Results for crystals that contain titanium: volume per atom and formation energy

For 12 crystals that contain titanium, the volume per atom and formation energy were calculated with PBEsol using GPAW, and the results are given below. No calculation is required for the mean atomic mass, which is fixed by the formula.

| crystal | volume per atom (Å³) | mean atomic mass (u) | formation energy (eV/atom) |
|---|---|---|---|
| Ti2CN (P-3m1) | 9.7 | 30.44 | −1.230 |
| Ti2TaNb2N5 (C2/m) | 10.0 | 53.25 | −1.480 |
| Ti2Nb2CN3 (I4/mmm) | 10.1 | 41.95 | −1.380 |
| HfTiO4 (P-4m2) | 10.3 | 48.39 | −3.208 |
| HfTi2CN2 (P-3m1) | 10.3 | 52.37 | −1.582 |
| TiTaWC3 (I4mm) | 10.4 | 74.78 | −0.543 |
| KScTi2O6 (Pmm2) | 12.3 | 27.58 | −3.021 |
| Ti3BeGa2 (P-3m1) | 14.4 | 48.68 | −0.285 |
| Ti2Al3Co (P4mm) | 14.5 | 39.27 | −0.321 |
| TiAl10W (P312) | 15.6 | 41.79 | −0.170 |
| Ti3W (Fm-3m) | 15.9 | 81.86 | 0.056 |
| Zr2HfTi3Al2Ni (Amm2) | 17.7 | 68.58 | −0.281 |

A tendency is seen for the volume per atom to be larger where the formation energy is higher. Against this tendency, the volume per atom of Ti2CN (9.7 Å³) is smaller than that of KScTi2O6 (12.3 Å³), even though the formation energy of Ti2CN (−1.230 eV/atom) is higher than that of KScTi2O6 (−3.021 eV/atom). A further exception is found for Ti2TaNb2N5 and HfTiO4: the formation energy of Ti2TaNb2N5 is higher (−1.480 eV/atom against −3.208 eV/atom), yet its volume per atom is smaller (10.0 Å³ against 10.3 Å³). Averaged over the 3 crystals that contain aluminium, the volume per atom is 15.9 Å³. For the other crystals the average is 11.5 Å³.